Films with (110) faces: density of states near the Fermi level, surface energy and mean nearest-neighbour distance

The density of states near the Fermi level, surface energy and mean nearest-neighbour distance given here for 9 films with (110) faces are results of r2SCAN calculations carried out with VASP.

```
crystal       crystal structure    film  DOS within 0.2 eV of the Fermi level (states/eV per atom)  surface energy (J/m²)  mean nearest-neighbour distance (Å)
LaSe(110)             rock salt  12.8 Å                                                       0.53                    0.9                                2.993
HfRu(110)             CsCl type   4.5 Å                                                       0.63                    2.4                                2.635
SrSnP(110)               P4/nmm   9.2 Å                                                       0.22                    0.4                                2.649
NiPtRu2(110)               Pmmm   6.5 Å                                                       1.37                    2.1                                2.516
Li2CdGe(110)            Heusler   4.5 Å                                                       0.28                    0.5                                2.789
Ti2VN3(110)              I4/mmm   8.3 Å                                                       0.48                    1.4                                2.025
MnPt(110)                P4/mmm  10.1 Å                                                       0.51                    1.8                                2.671
TiTaC2(110)              P4/mmm   4.4 Å                                                       0.33                    1.9                                2.137
NiSi(110)                 P2_13   9.5 Å                                                       0.37                    1.1                                2.294
```

A density of states near the Fermi level of 1.37 states/eV per atom is calculated for NiPtRu2(110), the highest value in the table. The lowest, 0.22 states/eV per atom, belongs to SrSnP(110). The surface energy mostly increases along with the density of states near the Fermi level. This does not hold for LaSe(110) and TiTaC2(110). The density of states near the Fermi level of LaSe(110) is higher, 0.53 states/eV per atom against 0.33 states/eV per atom, while its surface energy is lower, 0.9 J/m² against 1.9 J/m².